Computed densities of crystals that contain aluminium

In this experiment 12 crystals that contain aluminium were calculated with PBE in VASP, and their densities are set out below. The mean atomic mass is fixed by the composition and is not an outcome of the calculations.

| crystal | mean atomic mass (u) | density (g/cm³) |
|---|---|---|
| LiAl5B (R-3m) | 22 | 2.4 |
| Ti3Al2 (P6/mmm) | 40 | 2.8 |
| ZrAl3Si3 (Pm-3m) | 37 | 2.9 |
| AlO4 (F-43m) | 18 | 3.2 |
| Al3B2As (P4mm) | 30 | 3.7 |
| Sr3AlN3 (P6_3/m) | 47 | 4.0 |
| ZnAl2O4 (spinel) | 26 | 4.5 |
| Al3Sb2P (Cmmm) | 59 | 4.7 |
| SrAl2Te3 (P6/mmm) | 87 | 4.7 |
| Al4Ir (P4/mmm) | 60 | 6.0 |
| Yb2LaAl2 (I4/mmm) | 108 | 6.2 |
| Al3Ru2 (R-3m) | 57 | 6.4 |

The highest density belongs to Al3Ru2 (6.4 g/cm³) and the lowest to LiAl5B (2.4 g/cm³). The mean atomic mass and the density broadly go together: crystals whose mean atomic mass is higher mostly have a higher density. The tendency fails for Ti3Al2 relative to ZnAl2O4: the mean atomic mass is higher for Ti3Al2 (40 u, as against 26 u), whereas the density is lower (2.8 g/cm³, as against 4.5 g/cm³). The lower density of Ti3Al2 compared with ZnAl2O4, despite its heavier atoms, is explained by the volume per atom: 23.70 Å³ for Ti3Al2 against 9.75 Å³ for ZnAl2O4. The same holds for SrAl2Te3 relative to Al3Ru2. Its mean atomic mass is higher (87 u against 57 u), while its density is lower (4.7 g/cm³ against 6.4 g/cm³). Although its atoms are heavier, SrAl2Te3 is the less dense of the two because they take up more room, with a volume per atom of 30.87 Å³ against 14.58 Å³ for Al3Ru2.